**Computed longitudinal speed of sound, density and mean nearest-neighbour distance across crystals that contain cadmium**

The table below lists the longitudinal speed of sound, density and mean nearest-neighbour distance of 12 crystals that contain cadmium, all calculated with PBE in Quantum ESPRESSO.

```
crystal,longitudinal speed of sound (km/s),density (g/cm³),mean nearest-neighbour distance (Å)
ZnBe2CdTeSe3 (Pmm2),4.35,5.06,2.385
Zn3CdSe4 (P-43m),4.08,5.18,2.515
Cd2TeSe (P-4m2),3.27,5.42,2.749
CdAs2O6 (P-31m),5.99,5.63,1.930
MgGa4CdO8 (F-43m),6.53,5.67,2.031
Zn2CdHgSe4 (P-42m),3.62,5.91,2.547
CdHgSeS (Pmm2),3.29,6.23,2.611
CdO (zinc blende),4.30,6.25,2.229
HgCdSe2 (P-4m2),3.10,6.45,2.694
In2Cd (antifluorite),2.40,6.60,3.035
Zn3CdO4 (Pm-3m),5.70,6.92,2.236
CdPb3F8 (Pm-3m),3.72,7.30,2.471
```

Of all the entries, MgGa4CdO8 shows the highest longitudinal speed of sound (6.53 km/s) and In2Cd the lowest (2.40 km/s). As a rough rule in this table, the longitudinal speed of sound is lower for crystals whose mean nearest-neighbour distance is larger, although not every pair follows it. The trend breaks for ZnBe2CdTeSe3 relative to CdO, where a larger mean nearest-neighbour distance (2.385 Å rather than 2.229 Å) comes with a longitudinal speed of sound that is higher, namely 4.35 km/s rather than 4.30 km/s. Averaged over the 4 entries that contain oxygen, the longitudinal speed of sound is 5.63 km/s, while the remaining crystals average 3.48 km/s.